Here we give the product of resistivity and mean free path, mean nearest-neighbour distance and density of states near the Fermi level for 16 crystals that contain titanium. These are calculated values, obtained with PBEsol in Quantum ESPRESSO.

```
crystal   structure  resistivity × mean free path (×10⁻¹⁶ Ω m²)  mean nearest-neighbour distance (Å)  DOS within 0.2 eV of the Fermi level (states/eV per atom)
TiAl      NiAs type                                       8.022                                 2.83                                                       1.17
TiW            Cmmm                                       4.995                                 2.71                                                       1.34
TiNbMo         I4mm                                       6.537                                 2.71                                                       1.39
TiTaAlRu       P4mm                                       9.019                                 2.69                                                       1.09
TiGa3        I4/mmm                                      14.221                                 2.65                                                       0.36
TiAlMo2      P4/mmm                                      10.257                                 2.63                                                       0.70
TiSi2          Fddd                                      12.108                                 2.52                                                       0.36
Ti2AsC         R-3m                                       9.042                                 2.27                                                       0.77
HfTiC2       P4/mmm                                      24.570                                 2.23                                                       0.15
HfTiCN       P4/mmm                                      10.195                                 2.20                                                       0.28
Hf2TiN3        Immm                                       7.273                                 2.19                                                       0.37
TiTaCN          R3m                                       8.207                                 2.15                                                       0.33
TiTaC          P3m1                                       8.018                                 2.14                                                       0.96
ZrTiVC2         R3m                                      12.656                                 2.11                                                       0.62
Ti2O      CdI2 type                                      16.292                                 2.11                                                       0.36
Ti2CN         P-6m2                                      13.216                                 2.03                                                       0.35
```

The product of resistivity and mean free path ranges from 4.995 ×10⁻¹⁶ Ω m² for TiW to 24.570 ×10⁻¹⁶ Ω m² for HfTiC2. Where the product of resistivity and mean free path is larger, the density of states near the Fermi level is usually lower.

ZrTiVC2 goes against the trend when set beside TiTaCN. Its product of resistivity and mean free path is larger, 12.656 ×10⁻¹⁶ Ω m² against 8.207 ×10⁻¹⁶ Ω m², while its density of states near the Fermi level is higher, 0.62 states/eV per atom against 0.33 states/eV per atom. The tendency fails for TiTaAlRu and Hf2TiN3 as well. Although TiTaAlRu is the one with the larger product of resistivity and mean free path, at 9.019 ×10⁻¹⁶ Ω m² versus 7.273 ×10⁻¹⁶ Ω m², its density of states near the Fermi level of 1.09 states/eV per atom is higher than the 0.37 states/eV per atom of Hf2TiN3.